This table brings together 9 crystals of space group P-3m1 and their band gap on the k-point mesh, volume per atom and formation energy. The numbers come from PBE+U calculations run in VASP 6.6.1. A gap below 0.1 eV counts as zero.

\begin{tabular}{lrrr}
\hline
crystal & gap on the k-point mesh (eV) & volume per atom (Å³) & formation energy (eV/atom) \\
\hline
Al2FeF9 & 3.84 & 12.94 & -3.471 \\
Nb6MnTl2O18 & 2.22 & 15.48 & -2.707 \\
Na6Ti2VF18 & 2.17 & 14.17 & -3.348 \\
NaFeS2O8 & 1.87 & 13.25 & -1.916 \\
Ba3MgV2O9 & 1.53 & 12.96 & -2.925 \\
Ba3Nb2VO9 & 0.55 & 14.21 & -3.196 \\
K4V5O12 & 0.25 & 12.50 & -2.319 \\
K2Mn2Bi2O7 & 0.00 & 20.83 & -1.708 \\
Ba5Eu2Pd13 & 0.00 & 22.53 & -0.569 \\
\hline
\end{tabular}

A higher formation energy mostly goes with a smaller band gap on the k-point mesh in this table, although the trend is not strict. Not every crystal fits, though. Nb6MnTl2O18 has a higher formation energy than Ba3Nb2VO9 (-2.707 eV/atom against -3.196 eV/atom), yet a larger band gap on the k-point mesh (2.22 eV against 0.55 eV). Keep in mind that these calculations say nothing about whether every crystal here can be made, and some are known only on paper.